### Comparison of lattice parameter a and formation energy across crystals of space group I4/mmm that contain antimony

For 8 crystals of space group I4/mmm that contain antimony, we calculated the lattice parameter a and formation energy with PBE in GPAW 26.7.0, and the results are collected below.

```
crystal   a (Å)  formation energy (eV/atom)
Ti2Sb      3.91                       -0.48
LuZrSb     4.25                       -0.73
Sb2TeS2    4.52                        0.00
YPt2Sb2    4.79                       -0.56
Sr4Sb2O    5.00                       -1.57
Ba2Sb      5.27                       -0.87
Ga3SbS4    5.47                       -0.29
K5Sr2Sb3   5.74                       -0.62
```

Knowing the lattice parameter a of a crystal in this table tells one little about its formation energy. In this set, Ti2Sb has the smallest lattice parameter a, at 3.91 Å, and K5Sr2Sb3 the largest lattice parameter a, at 5.74 Å.